Computed Debye temperature and longitudinal speed of sound for crystals that contain aluminium

We calculated the Debye temperature and longitudinal speed of sound of 8 crystals that contain aluminium with PET-OMAD-S+D3(BJ), running the calculations in UPET 0.3.1. The table gathers the results. One column needs no calculation at all: the mean atomic mass comes straight from the formula. Calculations like these do not tell us whether all of these crystals can actually be made. Some of them exist only on paper.

```
crystal     structure  elastic Debye temperature (K)  longitudinal speed of sound (km/s)  mean atomic mass (u)
Sc2AlIn2N5        R3m                          644.6                                 7.6                 41.66
AlIn4As5          R3m                          247.3                                 4.2                 86.09
Al4GaP5            Cm                          481.2                                 7.2                 33.25
YAl4GaN6           Cm                          591.0                                 8.0                 29.22
AlIn2AsP2        P3m1                          298.2                                 4.9                 65.58
Al4As3P          Amm2                          389.1                                 6.0                 45.46
Al3GaB2N6          Cm                          947.8                                10.3                 21.36
ScAl4InN6          Cm                          647.8                                 8.3                 29.31
```

In this table, longitudinal speed of sound and Debye temperature tend to move in the same direction, with a higher longitudinal speed of sound in most cases pairing with a higher Debye temperature. Not every pair follows this rule. YAl4GaN6 has a higher longitudinal speed of sound than Sc2AlIn2N5 (8.0 km/s against 7.6 km/s), yet its Debye temperature is lower: 591.0 K against 644.6 K. Splitting the table helps here. Crystals that contain nitrogen, 4 in all, average 707.8 K in Debye temperature, and the rest average 353.9 K.